# Band gaps across crystals that contain lutetium

The rows hold 9 crystals that contain lutetium. Their band gaps are calculated values, obtained with HSE03 in the unnamed plane-wave code. All crystal structures had been relaxed with r2SCAN before these calculations. The mean atomic masses need no calculation. The formulas fix them.

\begin{tabular}{lrrr}
\hline
crystal & structure & mean atomic mass (u) & band gap (eV) \\
\hline
LaLuTi2O6 & I-42m & 50.56 & 0.000 \\
Lu3YNi4Sb4 & P-43m & 111.30 & 0.264 \\
LaLuIn2O6 & I-42m & 63.95 & 3.446 \\
LaLuY2O6 & I-42m & 58.77 & 3.987 \\
LaLuSc2O6 & I-42m & 49.98 & 4.634 \\
LaLuGa2O6 & I-42m & 54.93 & 5.105 \\
LuInSi2O7 & C2 & 41.63 & 5.155 \\
LuYSi2O7 & C2 & 39.28 & 6.306 \\
LuScSi2O7 & C2 & 35.28 & 6.440 \\
\hline
\end{tabular}

Sort the rows by band gap, and the mean atomic mass mostly falls. Compare LaLuIn2O6 with LaLuTi2O6. The band gap is 3.446 eV for LaLuIn2O6 and 0.000 eV for LaLuTi2O6. The mean atomic mass is 63.95 u and 50.56 u. So LaLuIn2O6 has the larger band gap and yet the higher mean atomic mass. No crystal in the table exceeds LuScSi2O7 in band gap, at 6.440 eV. None falls below LaLuTi2O6, at 0.000 eV.